**Volume per atom and band gap of crystals that contain scandium**

Table of volume per atom and band gap, calculated with r2SCAN in VASP, covering 16 crystals that contain scandium. The column of mean atomic mass was worked out from the formulae, not calculated.

```
crystal,volume per atom (Å³),mean atomic mass (u),band gap (eV)
ScZnAu6 (P4/mmm),17.47,162,0.0
ScRe2 (P6_3/mmc),17.13,139,0.0
Lu5Sc3Te (P-62m),27.15,126,0.0
Sc2HfNbAg4 (Pmm2),18.92,99,0.0
NaSc2AgTe4 (P4/mmm),26.69,91,0.0
Sc2GaInCd2C4 (I-42m),16.30,55,0.6
Sc9In2SnB3 (P-3m1),20.42,52,0.0
BaSrScSbO6 (R3),13.55,49,4.3
YSc2P3 (P4/mmm),20.32,45,0.0
LaScAlN3 (P3m1),12.43,42,0.3
ScInO3 (R3m),12.91,42,2.8
Sc3InN4 (P2/c),11.77,38,1.5
Sc2AlInN4 (I-4m2),11.11,36,1.8
Ca2ScSbO6 (P4/mmm),12.78,34,2.2
Sc3Al2InN6 (P1),10.72,32,1.9
ScBe5 (P6/mmm),10.43,15,0.0
```

Range of volume per atom: from 10.43 Å³ for ScBe5 up to 27.15 Å³ for Lu5Sc3Te. In crystals whose volume per atom is larger, the mean atomic mass is mostly higher. The trend fails for NaSc2AgTe4 and ScZnAu6. Although the volume per atom of NaSc2AgTe4 is larger (26.69 Å³, against 17.47 Å³), its mean atomic mass is lower, at 91 u against 162 u. Sc9In2SnB3 and ScRe2 also go against the trend. Sc9In2SnB3 has the larger volume per atom (20.42 Å³ against 17.13 Å³), yet its mean atomic mass is lower (52 u against 139 u). The 4 crystals that contain nitrogen have a mean volume per atom of 11.51 Å³, the others one of 17.84 Å³.